# Calculated minimum direct gaps of crystals of space group C2/m

Calculations with HSE03 in VASP 6.6.1 gave the minimum direct gaps of the 10 crystals of space group C2/m shown below. All structures had been relaxed with PBE before these calculations. Mean atomic masses are taken from the formulas, not from the calculations.

| crystal | mean atomic mass (u) | minimum direct gap (eV) |
|---|---|---|
| TaVO5 | 44.56 | 2.6 |
| Sb4Te3Se3 | 110.68 | 0.4 |
| LuInO3 | 67.56 | 4.0 |
| CdBiS2Br | 93.08 | 2.4 |
| Zn2As2O7 | 35.69 | 3.7 |
| TiO2 | 26.62 | 4.2 |
| Zn2P2O7 | 27.70 | 5.8 |
| Mg2As2O7 | 28.22 | 4.8 |
| Li2CoRhO4 | 29.96 | 2.9 |
| V2Zn2O7 | 31.33 | 3.6 |

A higher mean atomic mass generally goes with a smaller minimum direct gap. The trend does not hold for LuInO3 against Li2CoRhO4. Although LuInO3 has a higher mean atomic mass, 67.56 u compared with 29.96 u, its minimum direct gap of 4.0 eV is larger than the 2.9 eV of Li2CoRhO4. Of all entries, Zn2P2O7 has the largest minimum direct gap, at 5.8 eV. Sb4Te3Se3 has the smallest, at 0.4 eV.